### Mean nearest-neighbour distance, entropy at 298 K, elastic constant C13 and basal-plane thermal expansion coefficient at 300 K of crystals of space group P4/mmm

For 12 crystals of space group P4/mmm, the mean nearest-neighbour distance, entropy at 298 K, elastic constant C13 and basal-plane thermal expansion coefficient at 300 K were calculated with PBEsol. The calculations were run in VASP, and the results are collected in the table.

```
crystal   mean nearest-neighbour distance (Å)  entropy at 298 K (J/(K·mol of atoms))  C13 (GPa)  basal-plane thermal expansion coefficient at 300 K (×10⁻⁶/K)
Hf2CN                                    2.27                                   20.3     108.38                                                             6
CdPt                                     2.84                                   41.7     149.48                                                            13
NbWSi4                                   2.63                                   21.7     105.03                                                             7
ZrHfGe2                                  2.69                                   32.3      36.67                                                             8
Cd3SnTe4                                 2.99                                   50.2      27.29                                                            23
ZrHfC2                                   2.32                                   17.9     106.31                                                             5
Ti2CN                                    2.12                                   13.2     126.60                                                             6
SrAuO2                                   2.25                                   33.2      32.38                                                             8
Hg2Pt                                    2.78                                   50.5      91.92                                                            13
TaPt                                     2.79                                   37.8     193.68                                                             8
Cd3SnSe4                                 2.81                                   45.3      38.18                                                            22
NaSn                                     3.19                                   44.6      15.94                                                            31
```

The highest entropy at 298 K in the table is found for Hg2Pt (50.5 J/(K·mol of atoms)), the lowest for Ti2CN (13.2 J/(K·mol of atoms)). When the crystals are compared by basal-plane thermal expansion coefficient at 300 K, those with the larger values are mostly found to have a higher entropy at 298 K too. NaSn and Hg2Pt go against this. Although the basal-plane thermal expansion coefficient at 300 K of NaSn (31 ×10⁻⁶/K) is larger than that of Hg2Pt (13 ×10⁻⁶/K), a lower entropy at 298 K is obtained for NaSn: 44.6 J/(K·mol of atoms) against 50.5 J/(K·mol of atoms). The 3 crystals that contain carbon have a mean entropy at 298 K of 17.1 J/(K·mol of atoms), the others one of 39.7 J/(K·mol of atoms).